## Table of minimum direct gap, ionisation energy and surface energy for films with (10-10) faces

Using VASP and PBE, the minimum direct gap, ionisation energy and surface energy were calculated for 17 films with (10-10) faces, as listed in the table below.

| crystal | crystal structure | film | minimum direct gap (eV) | ionisation energy (eV) | surface energy (J/m²) |
|---|---|---|---|---|---|
| ScAlN2(10-10) | R-3m | 5.3 Å | 0.794 | 4.50 | 2.761 |
| Si5PbC6(10-10) | P31m | 9.6 Å | 1.889 | 5.84 | 2.297 |
| NbGaC2(10-10) | P6_3mc | 5.9 Å | 0.258 | 3.58 | 1.508 |
| BP(10-10) | wurtzite | 13.8 Å | 1.455 | 4.95 | 1.452 |
| Ce2ZrO6(10-10) | P-3m1 | 13.2 Å | 1.768 | 5.37 | 1.132 |
| AlInO3(10-10) | P6_3/mmc | 5.7 Å | 1.427 | 5.99 | 0.756 |
| AlAs(10-10) | wurtzite | 14.0 Å | 1.607 | 5.32 | 0.622 |
| AlInCu2O4(10-10) | P-3m1 | 8.1 Å | 0.897 | 4.91 | 0.475 |
| InAs(10-10) | wurtzite | 11.3 Å | 0.526 | 4.88 | 0.384 |
| Ba3BiN(10-10) | P6_3/mmc | 6.7 Å | 0.429 | 3.09 | 0.352 |
| HgTe(10-10) | P3_221 | 5.5 Å | 0.382 | 4.33 | 0.250 |
| ZnSe(10-10) | wurtzite | 3.5 Å | 2.215 | 5.76 | 0.216 |
| CdTe(10-10) | wurtzite | 8.1 Å | 1.371 | 5.34 | 0.175 |
| Na3LiI4(10-10) | R-3m | 5.2 Å | 3.047 | 5.67 | 0.152 |
| CsCdBr3(10-10) | P6_3/mmc | 13.7 Å | 3.052 | 5.85 | 0.065 |
| CuCl(10-10) | wurtzite | 10.0 Å | 1.278 | 5.42 | −0.123 |
| B6As2PN3(10-10) | P31m | 13.4 Å | 0.553 | 4.21 | −1.099 |

The minimum direct gap ranges from 0.258 eV for NbGaC2(10-10) up to 3.052 eV for CsCdBr3(10-10). Crystals with a larger minimum direct gap mostly have a higher ionisation energy as well. Na3LiI4(10-10) does not fit this tendency. Its minimum direct gap is larger than that of AlInO3(10-10) (3.047 eV against 1.427 eV), yet its ionisation energy is lower (5.67 eV against 5.99 eV). The 3 crystals that contain nitrogen have a mean minimum direct gap of 0.592 eV, the others one of 1.512 eV.